**Table of band gaps: crystals of space group I4/mmm that contain sulfur**

For 6 crystals of space group I4/mmm that contain sulfur, band gaps were calculated with LDA in VASP, and the table gives the results. Relaxation of the structures was done earlier, with PBEsol. Mean atomic masses come from the formulas, not from the calculations.

\begin{tabular}{lrr}
\hline
crystal & band gap (eV) & mean atomic mass (u) \\
\hline
Ti2Pb3S7 & 0.0 & 78.48 \\
Zr2Pb3S7 & 0.2 & 85.71 \\
Ba2Hf2S5O & 0.0 & 80.79 \\
Hf2Pb3S7 & 0.5 & 100.25 \\
SrCu2S2 & 0.9 & 55.77 \\
Sn2Pb3S7 & 0.0 & 90.29 \\
\hline
\end{tabular}

In the series Ti2Pb3S7 0.0 eV, Zr2Pb3S7 0.2 eV, Hf2Pb3S7 0.5 eV, one element moves down its group and the band gap rises each time. The table shows no clear tendency connecting mean atomic mass with band gap.